**Transverse speed of sound, elastic constant C33, density and elastic constant C13 of crystals that contain scandium**

I ran 17 crystals that contain scandium through UPET at the PET-OMAD-S level. The table gives their transverse speed of sound, elastic constant C33, density and elastic constant C13.

```
crystal	structure	transverse speed of sound (km/s)	C33 (GPa)	density (g/cm³)	C13 (GPa)
Sc2AlInN4	R-3m	4.578	409.4	5.5	102.3
ScGaInN3	P-3m1	3.884	379.5	6.8	86.6
ScGaIn2N4	R-3m	3.620	356.5	7.3	95.2
Y2Sc2InN5	I4/mmm	4.550	343.3	5.9	104.3
YSc2In2N5	R-3m	4.143	339.3	6.4	92.9
YSc2In2N5	R3m	3.964	335.4	6.5	90.4
ScAlGa4N6	P3m1	3.922	325.1	5.2	98.0
ScInN2	P4/mmm	4.218	292.1	6.5	116.2
ScGa3In2N6	P3m1	3.318	276.2	5.9	96.2
YScInN3	I4mm	4.067	266.0	6.3	118.9
ScAl2In3N6	P3m1	3.317	258.8	5.4	102.4
ScAl2Ga3N6	P-4m2	4.087	248.1	4.7	140.4
KScO2	R-3m	4.221	194.7	3.6	40.3
NaScO2	R-3m	4.507	168.5	3.6	33.9
Sc2GeS4	I-4m2	3.441	158.1	3.5	17.8
YSc3P4	R-3m	4.056	153.5	3.8	60.7
Sc2Se3	R-3c	2.570	107.9	4.6	51.3
```

If you sort by elastic constant C33, the density mostly rises along with it. A higher elastic constant C33 tends to mean a higher density. Compare Sc2AlInN4 with ScInN2. Sc2AlInN4 has a higher elastic constant C33 (409.4 GPa against 292.1 GPa). Its density, though, is lower: 5.5 g/cm³ against 6.5 g/cm³. There is a further exception in ScAlGa4N6 and YScInN3. ScAlGa4N6 has the higher elastic constant C33 (325.1 GPa against 266.0 GPa), but its density of 5.2 g/cm³ is lower than the 6.3 g/cm³ of YScInN3. The density ranges from 3.5 g/cm³ for Sc2GeS4 to 7.3 g/cm³ for ScGaIn2N4. The 12 crystals that contain nitrogen have a mean density of 6.0 g/cm³. The others average 3.8 g/cm³.